Mean nearest-neighbour distance, ionisation energy and electron affinity of films that contain vanadium, as calculated

For 10 films that contain vanadium we calculated the mean nearest-neighbour distance, ionisation energy and electron affinity with PBEsol in GPAW 26.7.0, and the table collects the results.

```
crystal,crystal structure,film,mean nearest-neighbour distance (Å),ionisation energy (eV),electron affinity (eV)
KVSe2(001),C2/c,7.8 Å,2.53,4.05,3.782
VGaC2(11-20),R3m,6.5 Å,1.88,4.39,3.906
VAlC2(11-20),R3m,8.1 Å,1.87,4.55,3.900
VNiTe4(010),P2_1/m,7.2 Å,2.49,4.68,4.660
YVPb2O6(010),Amm2,6.2 Å,1.94,5.12,2.822
NbVO5(010),Cm,5.6 Å,1.73,6.58,4.810
V2O5(010),Pmmn,17.3 Å,1.69,6.69,5.663
BiVO4(001),I4_1/a,11.6 Å,1.82,7.18,5.093
NbVBi2O8(100),I-4m2,11.1 Å,1.86,7.23,4.769
YVO4(110),I4_1/amd,10.1 Å,1.80,7.57,4.833
```

As a rough pattern, crystals with a larger electron affinity tend to have a smaller mean nearest-neighbour distance, though not every pair follows it. Not every pair fits. For VNiTe4(010) the electron affinity is 4.660 eV and for VAlC2(11-20) it is 3.900 eV, so VNiTe4(010) is ahead there. Its mean nearest-neighbour distance, however, is larger: 2.49 Å for VNiTe4(010), 1.87 Å for VAlC2(11-20). The mean nearest-neighbour distance spans from 1.69 Å for V2O5(010) up to 2.53 Å for KVSe2(001).